Distance to the site's neighbours and gap between filled and empty levels were calculated for 17 point defects in crystals that contain aluminium with HSE06 in the unnamed code and are collected below.

| crystal | crystal structure | defect | mean distance to neighbours (Å) | gap between filled and empty levels (eV) |
|---|---|---|---|---|
| AlAs | zinc blende | 3.7% Bi | 2.64 | 1.930 |
| AlAgS2 | P3m1 | 25% Se | 2.49 | 2.151 |
| Al4Ga2Sb5As | P3m1 | Si-doped, cell of 48 atoms | 2.65 | 0.000 |
| Al4CO4 | Cmc2_1 | 3.12% S | 2.21 | 4.008 |
| CaAl2O4 | P2_1/m | Hg-doped, cell of 56 atoms | 2.14 | 1.901 |
| AlAgO2 | Pna2_1 | Ge-doped, cell of 32 atoms | 1.76 | 0.000 |
| ZnAl2O4 | spinel | P-doped, cell of 28 atoms | 2.27 | 0.000 |
| MgAl2O4 | spinel | 12.5% Se | 2.34 | 3.607 |
| AlCuO2 | P6_3/mmc | Pt-doped, cell of 32 atoms | 1.98 | 0.311 |
| BaLaAlS4 | P2_1/m | Si-doped, cell of 28 atoms | 2.12 | 0.000 |
| LaAlO3 | R-3c | Lu-doped, cell of 40 atoms | 2.64 | 5.758 |
| Mg2AlAgS4 | I-42m | Fe-doped, cell of 64 atoms | 2.39 | 3.283 |
| AlBiO3 | R3c | 12.5% Sb | 2.38 | 3.925 |
| SrAl4O7 | C2/c | Cd-doped, cell of 48 atoms | 2.15 | 2.227 |
| AlWO4 | C2/m | Br-doped, cell of 36 atoms | 2.37 | 1.050 |
| NbAlO4 | C2/m | 25% Ga | 1.97 | 5.215 |
| Al4Bi2O9 | Pbam | S-doped, cell of 30 atoms | 2.31 | 3.566 |

No clear relation between gap between filled and empty levels and distance to the site's neighbours in this table.